Distance to the site's neighbours, change in volume per atom and substitution energy of point defects in crystals that contain aluminium

The table below gives the distance to the site's neighbours, change in volume per atom and substitution energy of 9 point defects in crystals that contain aluminium, calculated with MACE-MPA-0 in MACE.

```
crystal      crystal structure                                                             defect  mean distance to neighbours (Å)  change in volume (%)  substitution energy (eV)
Al2InP3                   P3m1                                         Zn-doped, cell of 24 atoms                           2.4168                   0.1                       0.6
AlP                zinc blende                                         As-doped, cell of 32 atoms                           2.4441                   0.7                       0.3
AlGa3PN3                  P3m1                                          O-doped, cell of 32 atoms                           2.0791                   1.0                      −1.9
Al4Sb3P                   Pmm2  Si-doped, +2% biaxial strain in the (001) plane, cell of 32 atoms                           2.4854                   0.6                       1.4
GaAlN2                   P-4m2                                          C-doped, cell of 32 atoms                           1.9439                   0.6                       3.1
Al3Cu2PtIr2               Cmm2                                         Mn-doped, cell of 32 atoms                           2.6883                  −0.1                       0.2
CaAl2              cubic Laves                                         Ga-doped, cell of 24 atoms                           2.8245                  −0.3                      −0.2
Al2CdTe4              I4_1/amd                                         Ag-doped, cell of 28 atoms                           2.7769                  −0.9                       0.6
GaAl3N4                     Pm                                         Mg-doped, cell of 32 atoms                           2.0609                   0.8                       1.8
```

Of all entries, Ag-doped Al2CdTe4 shows the smallest change in volume per atom, −0.9 %, while O-doped AlGa3PN3 shows the largest, 1.0 %. As a rule, the distance to the site's neighbours is smaller where the change in volume per atom is larger, though the trend is not strict. Compare O-doped AlGa3PN3 with C-doped GaAlN2: the change in volume per atom is 1.0 % for O-doped AlGa3PN3 and 0.6 % for C-doped GaAlN2, so O-doped AlGa3PN3 has the larger change in volume per atom. Its distance to the site's neighbours, however, is larger, 2.0791 Å against 1.9439 Å. The defects are neutral, and their energies are for atoms exchanged with the pure elements.